**Films with (100) faces: calculated work function, mean nearest-neighbour distance and net spin moment per atom**

The work function, mean nearest-neighbour distance and net spin moment per atom in this table belong to 13 films with (100) faces and result from calculations with PBEsol in the unnamed plane-wave code.

```
crystal         crystal structure                     film  work function (eV)  mean nearest-neighbour distance (Å)  net moment per atom (μB)
MnCoF4(100)                  Cmmm                    6.7 Å                5.28                                 2.00                       1.3
ThMn2Ge2(100)              I4/mmm                    4.0 Å                4.24                                 2.50                       0.9
V2SeO3(100)                     –   9 Å, Se at the surface                5.09                                 1.93                       0.3
FeCo8(100)                 I4/mmm                    3.7 Å                4.46                                 2.30                       1.9
CoRh(100)                    C2/m                   16.6 Å                5.17                                 2.50                       1.1
EuMnCoAs2(100)              I-4m2                    7.9 Å                4.00                                 2.42                       1.8
Co4Pd2Ir(100)                   –  10 Å, Ir at the surface                5.26                                 2.44                       1.2
KMnCoAs2(100)               I-4m2                    7.6 Å                3.79                                 2.50                       0.6
LaMnAs(100)                P4/nmm                   10.0 Å                2.66                                 2.53                       0.6
ThCo2As2(100)              P4/nmm                    8.3 Å                4.06                                 2.41                       0.1
CoNiCu(100)                  I4mm                    3.7 Å                4.53                                 2.33                       0.8
FeCo2Ni2(100)                C2/m                    3.5 Å                4.69                                 2.35                       1.6
VO2(100)                        –    9 Å, O at the surface                5.70                                 1.83                       0.3
```

- The net spin moment per atom is largest for FeCo8(100), at 1.9 μB, and smallest for ThCo2As2(100), at 0.1 μB.
- The work function goes up and down with no clear dependence on the net spin moment per atom.
- The 9 crystals that contain cobalt have a mean net spin moment per atom of 1.2 μB. The others average 0.5 μB.